Crystals of space group Pnna that contain oxygen: density and lattice parameter a

Listed below are the density and lattice parameter a of 6 crystals of space group Pnna that contain oxygen, as calculated in VASP with PBEsol. Whereas the other quantities were calculated, the mean atomic mass is fixed by the chemical formula.

| crystal | density (g/cm³) | a (Å) | mean atomic mass (u) |
|---|---|---|---|
| WPbO4 | 8.98 | 5.6480 | 75.8 |
| WSnO4 | 7.46 | 5.5796 | 61.1 |
| K2Hf2O5 | 6.43 | 5.7811 | 57.2 |
| WSiO4 | 5.91 | 5.3103 | 46.0 |
| NbSbO4 | 5.70 | 5.5636 | 46.4 |
| MoO3 | 4.36 | 5.5582 | 36.0 |

The lattice parameter a and the mean atomic mass tend to increase together: crystals with a larger lattice parameter a mostly show a higher mean atomic mass. K2Hf2O5 departs from this tendency: its lattice parameter a is larger than that of WPbO4 (5.7811 Å against 5.6480 Å), yet its mean atomic mass is lower (57.2 u against 75.8 u). The lattice parameter a ranges from 5.3103 Å for WSiO4 to 5.7811 Å for K2Hf2O5.